### Calculated minimum direct gap, electron affinity and mean nearest-neighbour distance of films with (010) faces

Calculated with r2SCAN in the unnamed code, the minimum direct gap, electron affinity and mean nearest-neighbour distance of 10 films with (010) faces are collected in the table below.

```
crystal             crystal structure                     film  minimum direct gap (eV)  electron affinity (eV)  mean nearest-neighbour distance (Å)
LaTaO4(010)                      C2/c                    5.7 Å                    4.599                     2.5                                1.933
SrSO3(010)                     P2_1/m                   10.5 Å                    4.479                     1.5                                1.731
Zr3HfO8(010)                     Immm                   10.4 Å                    3.170                     4.2                                2.023
AlBN2(010)                     Pmc2_1                   20.1 Å                    2.619                     2.8                                1.657
TaVO5(010)                     P2_1/m                    7.5 Å                    2.094                     4.9                                1.759
MgZn2O3(010)                     Imm2                   19.6 Å                    2.083                     4.2                                1.943
Li3AlGa2Se3S3(010)                 Cm                    5.5 Å                    2.044                     3.2                                2.354
AlGa2AsP2(010)                      –  12 Å, As at the surface                    2.002                     4.2                                2.356
AlGaInP3(010)                    Imm2                    5.9 Å                    1.026                     4.8                                2.388
Mg6Se5S(010)                     C2/m                    5.7 Å                    0.794                     4.0                                2.624
```

- Minimum direct gap ranges from 0.794 eV for Mg6Se5S(010) up to 4.599 eV for LaTaO4(010).
- Minimum direct gap and mean nearest-neighbour distance tend to move in opposite directions here, with some exceptions.
- Against the tendency, LaTaO4(010) shows a larger minimum direct gap than AlBN2(010) (4.599 eV vs. 2.619 eV), while its mean nearest-neighbour distance is larger (1.933 Å vs. 1.657 Å).